Below are 15 crystals of space group Cmmm with their phonon-limited resistivity at 300 K and volume per atom. Each value was calculated in the unnamed plane-wave code with PBEsol.

```
crystal,resistivity from phonons at 300 K (μΩ cm),volume per atom (Å³)
AgAu3,3,16.89
NiCu3,3,11.02
TaMo3,5,15.84
Al4Ni3Pt,10,12.38
Al3Ni5,10,11.33
TiAl3,12,15.90
WMoSi4,13,13.32
AgMo3,13,15.64
Ti4CN3,14,9.43
Zr3TaC4,15,12.20
Ti4C3O,15,9.80
Nb3Au,16,17.25
ZrTa3C4,18,11.32
Ti4C3,21,11.24
V5In,46,14.15
```

Nb3Au has the largest volume per atom in the table, 17.25 Å³. Ti4CN3 has the smallest volume per atom, 9.43 Å³. Knowing the volume per atom of a crystal here does not help predict its phonon-limited resistivity at 300 K. A similar volume per atom does not mean a similar phonon-limited resistivity at 300 K. NiCu3 and Ti4C3 have 11.02 Å³ and 11.24 Å³, but 3 μΩ cm and 21 μΩ cm.